**Table of band gaps, crystals of space group C2/m**

For 8 crystals of space group C2/m, the band gaps were calculated in Elk with LDA. The results are tabulated here. Geometries come from an earlier relaxation with r2SCAN+D3(BJ). The mean atomic mass is not a calculated result. It follows from the formula.

| crystal | mean atomic mass (u) | band gap (eV) |
|---|---|---|
| AlSe | 52.98 | 1.11 |
| ZrSeS | 67.42 | 0.51 |
| Cd3Bi2S2Cl8 | 73.53 | 2.58 |
| GaSe | 74.35 | 0.60 |
| Se | 78.97 | 0.00 |
| PtSn2Se2S4 | 79.85 | 0.46 |
| Hg3Bi2S2Cl8 | 91.16 | 2.83 |
| InSe | 96.90 | 0.85 |

For Hg3Bi2S2Cl8 the band gap is 2.83 eV, the largest band gap listed. For Se it is 0.00 eV, the smallest band gap listed. Sorting by the band gap gives no recognizable order in the mean atomic mass. Mean band gap: 1.59 eV for the 4 crystals that contain sulfur, 0.64 eV for the rest.

LDA usually gives band gaps below the measured values.